**Crystals of four elements and their effective electron mass, band gap and effective hole mass**

Calculations with PBE+D3(BJ) in GPAW gave the effective electron mass, band gap and effective hole mass of 11 crystals of four elements. The table shows the results. All structures were first relaxed with PBEsol. The calculations here used those structures.

| crystal | electron mass (mₑ) | band gap (eV) | hole mass (mₑ) |
|---|---|---|---|
| MgZn2CdSe4 (P3m1) | 0.11 | 1.03 | 0.3 |
| MgZnGe2O6 (R3) | 0.28 | 3.02 | 2.2 |
| Ga2In2SeS3 (Pm) | 0.25 | 1.15 | 0.6 |
| Li4Zn4As3P (P-43m) | 0.09 | 1.01 | 0.2 |
| Zn6CdHgS8 (P3m1) | 0.17 | 0.91 | 0.5 |
| Zn3Sb2S2Cl8 (C2/m) | 0.75 | 2.57 | 1.5 |
| ZnCdC2O6 (R-3) | 0.73 | 3.37 | 1.7 |
| Mg6P3BrCl2 (R32) | 0.28 | 1.09 | 0.6 |
| Si6GeSnO16 (C2/m) | 0.40 | 3.24 | 1.3 |
| Mg2Cd2TeSe3 (P3m1) | 0.12 | 1.00 | 0.4 |
| Li4Zn4AsP3 (P-43m) | 0.29 | 1.06 | 0.2 |

Of all crystals here, Zn3Sb2S2Cl8 has the largest effective electron mass, with 0.75 mₑ. At the other end is Li4Zn4As3P, with 0.09 mₑ. There is a trend between the effective electron mass and the band gap. Crystals with a larger effective electron mass mostly show a larger band gap. An exception is Zn6CdHgS8. Its effective electron mass of 0.17 mₑ is larger than the 0.11 mₑ of MgZn2CdSe4. Its band gap of 0.91 eV is smaller than the 1.03 eV of MgZn2CdSe4. Zn3Sb2S2Cl8 likewise goes against the tendency when set beside Si6GeSnO16. Its effective electron mass of 0.75 mₑ exceeds the 0.40 mₑ of Si6GeSnO16. However, the band gap of Zn3Sb2S2Cl8 is smaller: 2.57 eV, against 3.24 eV for Si6GeSnO16. Among these crystals, 3 contain selenium. Their mean effective electron mass is 0.16 mₑ. For the rest it is 0.37 mₑ.